For 8 crystals of space group C2/m that contain nitrogen, volume per atom and density were computed using r2SCAN in VASP, and the results are collected below. No calculation lies behind the mean atomic mass. It is fixed by the composition in the formula.

```
crystal     volume per atom (Å³)  density (g/cm³)  mean atomic mass (u)
Hf3C2N                      12.1            13.08                  95.6
WMo2N3                      10.0            11.52                  69.6
ZrTaN2                      11.3            11.04                  75.0
Hf3TiNb2N6                  11.0            10.75                  71.1
Hf4Ti3N7                    10.8            10.52                  68.3
Zr4Hf3N7                    11.8            10.02                  71.3
Hf2Ti3NbN6                  10.5             8.95                  56.5
Sc5Al3N8                    10.3             4.21                  26.1
```

The mean atomic mass mostly follows the density: the higher the one, the higher the other, with some exceptions. Not every pair fits. WMo2N3 has 11.52 g/cm³ for the density and Zr4Hf3N7 has 10.02 g/cm³, but the mean atomic mass of WMo2N3 (69.6 u) is lower than that of Zr4Hf3N7 (71.3 u). Zr4Hf3N7 is less dense than WMo2N3 although its atoms are heavier. They take up more room: 11.8 Å³ per atom against 10.0 Å³. Since density is mean atomic mass over volume per atom, that accounts for it. At 13.08 g/cm³, the density of Hf3C2N is the highest in the set, while Sc5Al3N8 sits at the bottom with 4.21 g/cm³.